For each of 7 films with (110) faces, the workflow calculated the minimum direct gap and electron affinity with revPBE+D3(BJ), using CP2K. The results are collected in the following table. The structures used here were relaxed beforehand with PBE, a separate method from the one used for the properties.

| crystal | crystal structure | film | minimum direct gap (eV) | electron affinity (eV) |
|---|---|---|---|---|
| KNaGeF6(110) | F-43m | 5.9 Å | 5.51 | 2.7 |
| SnSiO4(110) | C222_1 | 5.3 Å | 2.68 | 5.8 |
| Na2Te(110) | antifluorite | 7.8 Å | 2.14 | 2.5 |
| InAs(110) | zinc blende | 4.4 Å | 1.64 | 3.5 |
| Sr3Ca6BiSb2P3(110) | – | 9 Å, Sb at the surface | 0.87 | 3.1 |
| SrCa2BiP(110) | – | 9 Å, Bi at the surface | 0.73 | 3.3 |
| Sr3Ca6BiAs2P3(110) | – | 9 Å, As at the surface | 0.46 | 3.1 |

Among all entries, SnSiO4(110) shows the largest electron affinity and Na2Te(110) the smallest electron affinity, with values of 5.8 eV and 2.5 eV respectively. Within this set of crystals, the electron affinity does not depend on the minimum direct gap in any evident manner.